The following table reports the minimum optical phonon frequency, mean nearest-neighbour distance and maximum zone-centre phonon frequency without LO shift of 10 crystals of space group P4/mmm. All values were computed at the PET-MAD-S 1.6 level with UPET 0.3.1.

```
crystal     min. optical phonon at Γ (cm⁻¹)  mean nearest-neighbour distance (Å)  max. phonon at Γ, no LO shift (cm⁻¹)
MgZr2Ti                                98.8                               3.0462                                215.88
BaNa4S2Br2                             22.2                               2.8264                                302.65
MgZn3Bi2S                            -157.1                               2.7285                                287.00
TiAlPt2                                73.6                               2.6699                                332.35
BeHgS2                               -368.5                               2.5707                                354.68
NaBr2Cl                                22.9                               2.5580                                286.77
ZnNi                                  227.4                               2.4834                                266.49
ZrHf3C4                               101.4                               2.3178                                601.88
ZrTiC2                                227.7                               2.2709                                631.38
Ba2ZrTiO6                            -286.5                               2.1791                                688.44
```

As a rule, though not without exceptions, crystals whose maximum zone-centre phonon frequency without LO shift is higher have a smaller mean nearest-neighbour distance. Not all crystals follow this pattern. The maximum zone-centre phonon frequency without LO shift is higher for BaNa4S2Br2 (302.65 cm⁻¹) than for ZnNi (266.49 cm⁻¹), whereas the mean nearest-neighbour distance of BaNa4S2Br2 (2.8264 Å) is larger than that of ZnNi (2.4834 Å). Among the crystals considered, Ba2ZrTiO6 has the highest maximum zone-centre phonon frequency without LO shift (688.44 cm⁻¹) and MgZr2Ti the lowest (215.88 cm⁻¹). The mean maximum zone-centre phonon frequency without LO shift is 534.39 cm⁻¹ for the 4 crystals that contain zirconium and 304.99 cm⁻¹ for the rest of the set. As is customary, an imaginary phonon frequency is given in the table as a negative value, which signals that the structure is not stable in its present form.